### Computed density, maximum atomic spin moment, formation energy and lattice parameter a of crystals of space group Pmma that contain iron

Each row is one of 9 crystals of space group Pmma that contain iron, and the columns give the density, maximum atomic spin moment, formation energy and lattice parameter a. The numbers are calculated, using PBEsol as implemented in VASP.

\begin{tabular}{lrrrr}
\hline
crystal & density (g/cm³) & max. spin moment of an atom (μB) & formation energy (eV/atom) & a (Å) \\
\hline
Fe2CoPd & 9.5 & 2.831 & 0.01 & 5.62 \\
CrFeTe2 & 7.9 & 2.799 & 0.09 & 5.44 \\
FeNi2Au & 12.4 & 2.950 & 0.05 & 5.29 \\
FeNi2Pt & 12.8 & 2.966 & -0.13 & 5.23 \\
Fe4Co2NiPd & 9.2 & 2.618 & 0.04 & 5.10 \\
Fe2CoNi4Pd & 9.5 & 2.901 & -0.05 & 5.02 \\
FeCoNi2 & 9.1 & 2.687 & -0.06 & 4.92 \\
ZrAlFe4 & 7.4 & 1.735 & -0.28 & 4.82 \\
Fe3Ni2Pt & 11.4 & 2.740 & -0.10 & 3.63 \\
\hline
\end{tabular}

- If you sort by lattice parameter a, the formation energy tends to climb along with it. It is a tendency, not a strict rule.
- Not every pair fits. For Fe2CoPd the lattice parameter a is 5.62 Å and for FeNi2Au it is 5.29 Å, so Fe2CoPd is ahead there. Its formation energy, however, is lower: 0.01 eV/atom for Fe2CoPd, 0.05 eV/atom for FeNi2Au.
- There is a further exception when you compare FeNi2Pt with Fe2CoNi4Pd. The lattice parameter a of FeNi2Pt is larger (5.23 Å versus 5.02 Å). Its formation energy is nevertheless lower, −0.13 eV/atom against −0.05 eV/atom for Fe2CoNi4Pd.
- The lattice parameter a spans from 3.63 Å for Fe3Ni2Pt up to 5.62 Å for Fe2CoPd.